# Bulk modulus, mean nearest-neighbour distance and Young's modulus for a set of crystals of four elements

Here you find 9 crystals of four elements. For each of them, the bulk modulus, mean nearest-neighbour distance and Young's modulus were calculated with MACE-MPA-0 in MACE 0.3.16, and the table shows the results. These calculations cannot decide whether each crystal can be made in practice, and a few of them exist only on paper.

| crystal | bulk modulus (GPa) | mean nearest-neighbour distance (Å) | Young's modulus (GPa) |
|---|---|---|---|
| MgSc2HfO6 (R3) | 153.51 | 2.061 | 200.77 |
| BeCdPb2As4 (I-42m) | 54.49 | 2.445 | 45.42 |
| TaNb3Ga4O16 (I-42m) | 167.67 | 1.993 | 136.04 |
| Rb3K3Ag2O2 (Pmmm) | 13.19 | 2.940 | 24.49 |
| TiCdB2O6 (R-3) | 127.96 | 1.542 | 154.03 |
| RbMgBO3 (P6_3/mmc) | 89.08 | 1.764 | 98.05 |
| AlPtIrAs (Pmn2_1) | 159.85 | 2.536 | 133.72 |
| SrCa3As2H2 (Fmmm) | 47.86 | 2.565 | 72.08 |
| Ag6IClO2 (P4/mmm) | 62.79 | 2.456 | 26.47 |

- If you compare the bulk modulus and the Young's modulus column, you will see that a higher bulk modulus mostly goes with a higher Young's modulus.
- TaNb3Ga4O16 and MgSc2HfO6 go against this tendency. The bulk modulus is 167.67 GPa for TaNb3Ga4O16 and 153.51 GPa for MgSc2HfO6, so it is higher for TaNb3Ga4O16, but the Young's modulus of TaNb3Ga4O16 is lower: 136.04 GPa compared with 200.77 GPa.
- The Young's modulus ranges from 24.49 GPa for Rb3K3Ag2O2 to 200.77 GPa for MgSc2HfO6.